## Maximum instantaneous d-shell moment and Sommerfeld coefficient for crystals of two elements

For a first look at crystals of two elements, the table shows the maximum instantaneous d-shell moment and Sommerfeld coefficient of 7 of them, as calculated with PBEsol+DMFT in w2dynamics. A different method, rVV10, was used earlier to relax the crystal structures. The DMFT results are for the paramagnetic state at 600 K. One column is different from the rest: the mean atomic mass follows from the formula and is not a calculated result.

| crystal | structure | max. instantaneous moment of a d shell (μB) | Sommerfeld coefficient γ (mJ/(K²·mol of atoms)) | mean atomic mass (u) |
|---|---|---|---|---|
| VTe2 | CdI2 type | 2.21 | 7.191 | 102.0 |
| TiTe2 | R3m | 1.53 | 1.563 | 101.0 |
| MoSe3 | Cmcm | 1.81 | 1.445 | 83.2 |
| VSe2 | CdI2 type | 1.95 | 4.100 | 69.6 |
| MoS2 | P6_3mc | 1.78 | 1.003 | 53.4 |
| MoS3 | Cmcm | 1.75 | 0.819 | 48.0 |
| VS2 | P6_3mc | 1.84 | 3.082 | 38.4 |

The largest Sommerfeld coefficient belongs to VTe2 (7.191 mJ/(K²·mol of atoms)), and the smallest to MoS3 (0.819 mJ/(K²·mol of atoms)). Crystals with a larger Sommerfeld coefficient mostly have a larger maximum instantaneous d-shell moment as well. Here is one case that does not fit: the Sommerfeld coefficient is 1.563 mJ/(K²·mol of atoms) for TiTe2 and 1.003 mJ/(K²·mol of atoms) for MoS2, while the maximum instantaneous d-shell moment is 1.53 μB for TiTe2 and 1.78 μB for MoS2, so TiTe2 has the smaller maximum instantaneous d-shell moment of the two.